### A table of bulk modulus and longitudinal speed of sound for crystals with the Heusler structure

We begin with a table of 11 crystals with the Heusler structure. It shows the bulk modulus and longitudinal speed of sound of each crystal, calculated in SIESTA 5.4.2 with LDA.

```
crystal  bulk modulus (GPa)  longitudinal speed of sound (km/s)
AlRu2Mo                 281                                 6.5
TiAlCu2                 161                                 6.2
Ga2RhRu                 230                                 5.8
Ga2CoRu                 219                                 5.8
LiSc2Co                  95                                 5.7
MgNi2Sn                 145                                 5.3
LiGa2Ni                 118                                 5.2
LiAlAg2                 104                                 4.8
LiIn2Rh                 113                                 4.4
LiAlAu2                 129                                 3.9
NaLi2Pb                  28                                 3.2
```

Of the crystals in the table, AlRu2Mo has the highest bulk modulus, 281 GPa, and NaLi2Pb has the lowest, 28 GPa. The table suggests a connection between bulk modulus and longitudinal speed of sound. Crystals with a higher bulk modulus usually show a higher longitudinal speed of sound as well.

The trend does not hold for LiAlAu2 and LiSc2Co. Although the bulk modulus of LiAlAu2 is higher (129 GPa compared with 95 GPa), its longitudinal speed of sound of 3.9 km/s is lower than the 5.7 km/s of LiSc2Co. Of the crystals in the table, 3 contain ruthenium. Their mean bulk modulus is 243 GPa, whereas the remaining crystals have a mean of 112 GPa.